The table covers 12 crystals that contain sodium. Its columns give the minimum direct gaps, computed with r2SCAN in GPAW 26.7.0. Unlike the other values, the mean atomic mass is simply worked out from the formula.

| crystal | structure | minimum direct gap (eV) | mean atomic mass (u) |
|---|---|---|---|
| NaHF2 | R-3m | 7.9 | 15 |
| Na2MgC2O6 | R-3 | 5.4 | 17 |
| NaClO4 | F-43m | 5.3 | 20 |
| Na2HCl | R-3m | 4.7 | 21 |
| Na6AsPO8 | P23 | 4.2 | 23 |
| NaScO2 | R-3m | 5.3 | 25 |
| Na4GeO3 | Cc | 2.4 | 27 |
| NaCaHfNbO6 | F-43m | 3.0 | 43 |
| CsRbNaYCl6 | F-43m | 5.7 | 54 |
| Na2SrPbS4 | I-42m | 2.1 | 59 |
| NaAuRe2O8 | I-4 | 1.6 | 60 |
| NaTlSe2 | R-3m | 0.6 | 96 |

Of all the crystals here, NaHF2 has the largest minimum direct gap: 7.9 eV. At the other end sits NaTlSe2, with 0.6 eV. Here mean atomic mass and minimum direct gap mostly move in opposite directions. A higher mean atomic mass usually comes with a smaller minimum direct gap. CsRbNaYCl6 is an exception. Its mean atomic mass is higher than that of Na2HCl (54 u against 21 u). Yet its minimum direct gap is larger: 5.7 eV against 4.7 eV. Calculations like these do not tell us whether every crystal here can be made. Some exist only on paper.